Worked example: transverse speed of sound, Poisson's ratio, shear modulus and bulk modulus for crystals that contain germanium

This exercise uses calculated data for 13 crystals that contain germanium. The table gives transverse speed of sound, Poisson's ratio, shear modulus and bulk modulus, obtained with PET-OMat-S in UPET 0.3.1.

```
crystal         structure  transverse speed of sound (km/s)  Poisson's ratio  shear modulus (GPa)  bulk modulus (GPa)
Cr2Co2SiGe          P-3m1                               2.8             0.34                59.44              170.10
InFe2Co4Ge         P4/nmm                               2.6             0.34                61.29              168.97
Al3Mo3Si2Ge            C2                               4.0             0.25               101.19              165.64
Si5GeC4              Imm2                               5.9             0.19               126.35              163.47
Ti2Ni2SiGe         P2_1/m                               3.5             0.28                80.28              159.90
NiIrGe2            Pmn2_1                               2.4             0.31                63.27              145.48
ZrNiGe       half-Heusler                               3.3             0.27                76.62              139.04
Fe6RuGe            P4/mmm                               2.8             0.27                70.43              126.87
Zn3Ni3Ge2              Pm                               2.0             0.38                32.10              120.30
Si5Ge5C2             P3m1                               3.5             0.24                48.86               78.60
Ge3C                P-6m2                               2.8             0.22                41.38               60.59
MgCdGe2As4            I-4                               2.4             0.28                25.81               50.13
GeTe                  R3m                               1.8             0.23                19.47               29.35
```

The highest bulk modulus in the table belongs to Cr2Co2SiGe, at 170.10 GPa. The lowest belongs to GeTe, at 29.35 GPa. A tendency appears when we sort by the shear modulus. As the shear modulus becomes higher, the bulk modulus mostly becomes higher. An example against the trend is Ti2Ni2SiGe compared with Cr2Co2SiGe. With 80.28 GPa against 59.44 GPa, Ti2Ni2SiGe has the higher shear modulus. Its bulk modulus, however, is lower: 159.90 GPa against 170.10 GPa.